Computed c-axis phonon-limited resistivity at 300 K and formation energy for a set of crystals that contain ruthenium

For 7 crystals that contain ruthenium, the c-axis phonon-limited resistivity at 300 K and formation energy were calculated with PBEsol. The program used was the unnamed code. The table below shows the results.

```
crystal            c-axis phonon-limited resistivity at 300 K (μΩ cm)  formation energy (eV/atom)
RhRu (P3m1)                                                      13.5                      0.0078
AgPt2Ru (P3m1)                                                   34.1                      0.1731
Ti2AlRu3 (P4/mmm)                                                10.2                     −0.7555
CuAgIrRu (P3m1)                                                  16.6                      0.1825
TiRuMo2N4 (P3m1)                                                170.9                     −0.6241
Hf2RuC (P6_3/mmc)                                                25.1                     −0.5648
LaRuSi (P4/nmm)                                                  35.6                     −0.8017
```

Of all crystals in the table, CuAgIrRu has the highest formation energy and LaRuSi the lowest. The formation energy does not follow the c-axis phonon-limited resistivity at 300 K in any clear way for these crystals.